Listed below are 20 crystals that contain lanthanum together with their transverse speed of sound and bulk modulus, each obtained from a PET-OMat-S calculation in UPET 0.3.1.

| crystal | structure | transverse speed of sound (km/s) | bulk modulus (GPa) |
|---|---|---|---|
| LaAl2BiO6 | R3 | 3.59 | 155.9 |
| La2TiFeO6 | Fm-3m | 3.36 | 151.6 |
| LaRu3Sn2 | P6/mmm | 2.43 | 132.7 |
| La2AlFeO6 | P4/mmm | 4.03 | 127.9 |
| Ba2LaNbO6 | Fm-3m | 2.72 | 120.0 |
| LaNiCu4 | Cmmm | 2.14 | 104.3 |
| La2ScAlO6 | Pm | 2.92 | 88.8 |
| LaYAl2Si2 | Imm2 | 3.37 | 80.1 |
| LaY3Al8 | C2/m | 3.67 | 71.4 |
| LaZrHf2 | Pmm2 | 1.85 | 64.3 |
| LaAl2As2 | P-3m1 | 2.44 | 63.1 |
| LaH2 | fluorite | 2.46 | 61.6 |
| La3InC | Pm-3m | 2.37 | 53.1 |
| La3AlC | Pm-3m | 2.54 | 53.0 |
| La2AlSi | Amm2 | 2.53 | 52.1 |
| LaBi3 | Cu3Au type | 1.49 | 52.0 |
| La2Co2I | P-6m2 | 1.91 | 50.8 |
| LaIn3 | Cu3Au type | 1.86 | 47.7 |
| LaMnPb2 | I4/mmm | 1.63 | 46.9 |
| LaBi | rock salt | 1.70 | 46.4 |

Crystals with a higher transverse speed of sound tend, on the whole, to have a higher bulk modulus as well. An exception is LaY3Al8 compared with LaRu3Sn2: although the transverse speed of sound of LaY3Al8 is higher (3.67 km/s against 2.43 km/s), its bulk modulus is lower (71.4 GPa against 132.7 GPa). La3AlC and LaNiCu4 also run against the tendency, in that the higher transverse speed of sound belongs to La3AlC (2.54 km/s, against 2.14 km/s for LaNiCu4), while the bulk modulus of La3AlC, 53.0 GPa, is lower than the 104.3 GPa found for LaNiCu4.